Here we look at 9 films with (11-20) faces. For each one, the table gives the electron affinity, ionisation energy and band gap, calculated with PBEsol+D3(BJ) using GPAW 26.7.0. The crystal structures themselves come from an earlier relaxation with r2SCAN, a separate method.

```
crystal           crystal structure             film  electron affinity (eV)  ionisation energy (eV)  band gap (eV)
Ge3Sn(11-20)                   P3m1  8.3 Å, H-capped                   3.504                     4.6          1.099
AlBN2(11-20)                   P3m1            7.1 Å                   2.474                     5.0          2.546
Ga2AsN(11-20)                  P3m1            7.1 Å                   4.386                     5.0          0.641
InAs(11-20)                wurtzite           10.7 Å                   4.250                     5.0          0.779
Ga2AsP(11-20)                   R3m            9.8 Å                   4.226                     5.1          0.868
MgHg2Te2S(11-20)               P3m1            6.7 Å                   4.259                     5.4          1.109
Al2InP3(11-20)                 P3m1            4.0 Å                   3.600                     5.8          2.190
MgHg2S3(11-20)                 P3m1            6.2 Å                   4.356                     5.8          1.446
MgBeSe2(11-20)                 P3m1           11.6 Å                   2.968                     5.8          2.854
```

The band gap runs from 0.641 eV for Ga2AsN(11-20) up to 2.854 eV for MgBeSe2(11-20). There is a tendency here: a larger electron affinity usually goes along with a smaller band gap. MgHg2S3(11-20) and Ga2AsP(11-20) go against this. With 4.356 eV, MgHg2S3(11-20) has the larger electron affinity (for Ga2AsP(11-20) it is 4.226 eV), but the band gap of MgHg2S3(11-20), 1.446 eV, is larger than that of Ga2AsP(11-20), 0.868 eV. If you take only the 3 crystals that contain arsenic, their band gap averages 0.763 eV, compared with 1.874 eV for the rest.